**Calculated density, lattice parameter a and formation energy of crystals of space group P3m1 that contain selenium**

For 12 crystals of space group P3m1 that contain selenium, I calculated the density, lattice parameter a and formation energy with rev-vdW-DF2 in VASP 6.6.1. The results are in the table below. Unlike the other columns, the mean atomic mass is taken from the formula rather than from the calculations.

| crystal | density (g/cm³) | a (Å) | formation energy (eV/atom) | mean atomic mass (u) |
|---|---|---|---|---|
| MgGe2SnSe5 | 5.32 | 4.00 | -0.44 | 75.9 |
| CuGeSb2Se5 | 6.11 | 3.95 | -0.21 | 86.1 |
| PtTeSe | 9.83 | 3.94 | -0.37 | 133.9 |
| GaInGe2Se5 | 5.74 | 3.92 | -0.36 | 80.5 |
| Hf2W2Te7Se | 8.75 | 3.64 | -0.35 | 141.4 |
| Pt5Se3S7 | 8.44 | 3.64 | -0.44 | 95.8 |
| ZrTaTeSe3 | 7.07 | 3.62 | -0.88 | 106.1 |
| TaNbTe3Se | 7.91 | 3.61 | -0.47 | 122.6 |
| Hf2TiTa2Se10 | 7.53 | 3.59 | -1.06 | 103.8 |
| Nb2W2Te5Se3 | 8.15 | 3.52 | -0.40 | 119.0 |
| Nb2Mo2Te5Se3 | 7.19 | 3.51 | -0.49 | 104.4 |
| TiW3Se3S5 | 7.19 | 3.25 | -0.89 | 83.0 |

In the table, MgGe2SnSe5 has the largest lattice parameter a and TiW3Se3S5 the smallest lattice parameter a, with values of 4.00 Å and 3.25 Å respectively. There is a general tendency for the lattice parameter a to be larger where the formation energy is higher. This does not hold for Hf2W2Te7Se and MgGe2SnSe5. The formation energy of Hf2W2Te7Se is higher, at -0.35 eV/atom against -0.44 eV/atom, but its lattice parameter a is smaller, at 3.64 Å against 4.00 Å. Of the crystals in the table, 3 contain germanium. Their mean lattice parameter a is 3.96 Å, while that of the others is 3.59 Å.